**Calculated minimum direct gaps of crystals that contain silicon**

The table lists the minimum direct gaps of 8 crystals that contain silicon, calculated with HSE06 in VASP 6.6.1. All values refer to crystal structures that had been relaxed with PBEsol in an earlier step. The mean atomic mass is included for reference. It is derived from the formula rather than from the calculations.

| crystal | structure | minimum direct gap (eV) | mean atomic mass (u) |
|---|---|---|---|
| LiGaSi | half-Heusler | 1.83 | 34.92 |
| TiSi2C3 | P6_3mc | 1.93 | 23.34 |
| SiO2 | Pnma | 7.54 | 20.03 |
| Si3SnO8 | R3m | 5.03 | 27.58 |
| MgCdCu4Si2Se8 | Pm | 1.84 | 67.43 |
| SiO2 | C222_1 | 7.37 | 20.03 |
| SiSn3O8 | Cmmm | 3.09 | 42.68 |
| K2Si4O9 | P-1 | 6.30 | 22.30 |

Mean atomic mass and minimum direct gap are negatively correlated in this set: crystals whose mean atomic mass is higher mostly have a smaller minimum direct gap. Si3SnO8 and TiSi2C3 run counter to this tendency. With 27.58 u, Si3SnO8 has a higher mean atomic mass than TiSi2C3 with 23.34 u, but a larger minimum direct gap: 5.03 eV compared with 1.93 eV. SiO2 (Pnma) and LiGaSi mark the two ends of the minimum direct gap range, at 7.54 eV and 1.83 eV respectively. The 5 crystals that contain oxygen have a mean minimum direct gap of 5.87 eV, compared with 1.87 eV for the others.